Calculated values of density of states near the Fermi level, substitution energy and distance to the site's neighbours for 10 point defects in crystals that contain hafnium follow. All runs used PBEsol in VASP 6.6.1.

```
crystal,crystal structure,defect,DOS within 0.4 eV of the Fermi level (states/eV per atom),substitution energy (eV),mean distance to neighbours (Å)
Hf4C3N,R-3m,"B-doped, cell of 32 atoms",0.159,1.19,2.318
HfTiC2,P4/mmm,"F-doped, cell of 32 atoms",0.231,-3.65,2.379
Hf2CO,R-3m,"Ti-doped, cell of 28 atoms",0.284,0.08,2.258
HfN,rock salt,"O-doped, cell of 32 atoms",0.288,-0.95,2.333
HfTiCN,R3m,"Zr-doped, cell of 28 atoms",0.289,0.23,2.261
HfTi2CN2,P-3m1,"Mo-doped, cell of 24 atoms",0.308,2.14,2.198
HfNbN2,P-6m2,"O-doped, cell of 36 atoms",0.341,-1.00,2.260
HfTi3Si8,C222,"Ge-doped, cell of 24 atoms",0.341,0.30,2.702
ZrHfTi2N4,I4/mmm,"Mo-doped, cell of 32 atoms",0.402,2.95,2.190
HfIrRu2O8,Immm,"As-doped, cell of 24 atoms",0.518,5.11,2.355
```

Knowing the distance to the site's neighbours of a crystal in this table says little about its substitution energy. Averaged over the 6 crystals that contain nitrogen, the distance to the site's neighbours is 2.260 Å. The remaining crystals average 2.423 Å. The distance to the site's neighbours is largest for Ge-doped HfTi3Si8 (2.702 Å) and smallest for Mo-doped ZrHfTi2N4 (2.190 Å).

The pure elements serve as the reservoir for exchanged atoms, and every defect is neutral.